### Calculated basal-plane product of resistivity and mean free path, volume per atom and Drude plasma energy of crystals that contain cobalt

For 11 crystals that contain cobalt, the basal-plane product of resistivity and mean free path, volume per atom and Drude plasma energy were calculated with PBE, using VASP 6.6.1, and are given below. No calculation was needed for the mean atomic mass, which followed from the formula.

```
crystal            basal-plane product of resistivity and mean free path (×10⁻¹⁶ Ω m²)  volume per atom (Å³)  mean atomic mass (u)  Drude plasma energy (eV)
SrCo2As2 (I4/mmm)                                                               11.844                  18.4                 71.07                       3.8
CaCo2P2 (I4/mmm)                                                                14.610                  14.2                 43.98                       4.0
SrCo2P2 (I4/mmm)                                                                10.429                  16.6                 53.49                       4.1
Al3Co2Rh (P-3m1)                                                                17.242                  12.3                 50.29                       4.2
ZrCo2Si2 (I4/mmm)                                                               16.645                  13.5                 53.05                       4.3
ZrCoRuSi2 (I-4m2)                                                               17.032                  14.7                 61.48                       4.3
TiCoRuW (P4mm)                                                                   9.005                  14.0                 97.93                       4.6
Al3CoRu2 (P-3m1)                                                                 9.185                  13.0                 57.00                       5.4
Co2PdPt (I4/mmm)                                                                 6.734                  13.4                104.84                       6.2
Co2CuAg (P-6m2)                                                                  6.229                  13.1                 72.32                       6.4
Al5Co (P4/mmm)                                                                   8.499                  14.8                 32.31                       6.6
```

No crystal in the table had a Drude plasma energy above that of Al5Co, which was 6.6 eV, or below that of SrCo2As2, which was 3.8 eV. Where the basal-plane product of resistivity and mean free path was larger, the Drude plasma energy was usually lower. The tendency did not hold for Al3Co2Rh and SrCo2As2. Al3Co2Rh had a basal-plane product of resistivity and mean free path of 17.242 ×10⁻¹⁶ Ω m² and a Drude plasma energy of 4.2 eV, while SrCo2As2 had 11.844 ×10⁻¹⁶ Ω m² and 3.8 eV, so the larger basal-plane product of resistivity and mean free path came with the higher Drude plasma energy.